For 12 point defects in crystals that contain manganese, we calculated the outward shift of the neighbours and maximum shift of a host atom. The calculations used MACE-MPA-0 and were carried out in MACE.

\begin{tabular}{lrrrr}
\hline
crystal & crystal structure & defect & mean outward shift of neighbours (Å) & max. shift of a host atom (Å) \\
\hline
MnAl2O4 & spinel & Al-on-Mn antisite, cell of 28 atoms & -0.184 & 0.19 \\
Ta3Mn3Sb2 & Pmm2 & Mn-on-Sb antisite (site 1 of 2), cell of 32 atoms & -0.145 & 0.31 \\
MnCdSe2 & Cm & Mn-on-Cd antisite, cell of 32 atoms & -0.111 & 0.12 \\
MnHO2 & P2\_1/c & O vacancy (4-fold site), cell of 31 atoms & 0.069 & 0.42 \\
Cs2MnNiI6 & P-3m1 & Cs vacancy, cell of 29 atoms & 0.042 & 0.10 \\
TiMn2B6 & R-3m & Mn vacancy, cell of 35 atoms & -0.032 & 0.11 \\
MgMnTeO6 & P312 & O vacancy, cell of 26 atoms & 0.166 & 0.26 \\
Li2NbMn3O8 & C2/m & O vacancy (next to 1 Li and 3 Mn), cell of 27 atoms & 0.299 & 0.84 \\
MnPt8 & I4/mmm & Mn-on-Pt antisite (next to 2 Mn and 10 Pt), cell of 27 atoms & -0.029 & 0.12 \\
MnZnF4 & Cmmm & Mn vacancy, cell of 23 atoms & 0.172 & 0.30 \\
CaMn2Si4O12 & C2 & O vacancy (site 2 of 6), cell of 37 atoms & -0.172 & 0.32 \\
MnZnPd4 & P2\_1/m & Pd vacancy (next to 1 Mn, 8 Pd and 4 Zn), cell of 23 atoms & -0.043 & 0.20 \\
\hline
\end{tabular}

There is no clear link between the maximum shift of a host atom and the outward shift of the neighbours in these crystals. Of all the crystals here, the O vacancy in Li2NbMn3O8 has the largest outward shift of the neighbours, at 0.299 Å. The Al-on-Mn antisite in MnAl2O4 has the smallest, at -0.184 Å.